Calculated with PET-OMat-S+D3(BJ) in UPET, the change in volume per atom and distance to the site's neighbours of 9 bismuth-doped crystals that contain oxygen are collected in the table below.

```
crystal    crystal structure                      defect  change in volume (%)  mean distance to neighbours (Å)
Si2GeSnO8               Pmmm  Bi-doped, cell of 48 atoms                  1.44                            2.068
Ba2HfTiO6              Fm-3m  Bi-doped, cell of 40 atoms                  3.74                            2.144
TiSiO4                 F-43m  Bi-doped, cell of 24 atoms                -15.41                            2.155
Mg2Ti3O8              P6_3mc  Bi-doped, cell of 26 atoms                  5.77                            2.174
ZrHf3O8                 Pmm2  Bi-doped, cell of 24 atoms                  3.29                            2.218
SrZrO3                  Imma  Bi-doped, cell of 30 atoms                  2.38                            2.222
Mg2Sn3O8              P6_3mc  Bi-doped, cell of 26 atoms                  5.01                            2.263
TiSnPb2O6                R3m  Bi-doped, cell of 30 atoms                  0.58                            2.265
LaAlO3                  Imma  Bi-doped, cell of 40 atoms                 -0.04                            2.686
```

No clear link between the change in volume per atom and the distance to the site's neighbours appears among these crystals. Among these crystals, Bi-doped Mg2Ti3O8 has the largest change in volume per atom, at 5.77 %, while Bi-doped TiSiO4 has the smallest, at -15.41 %.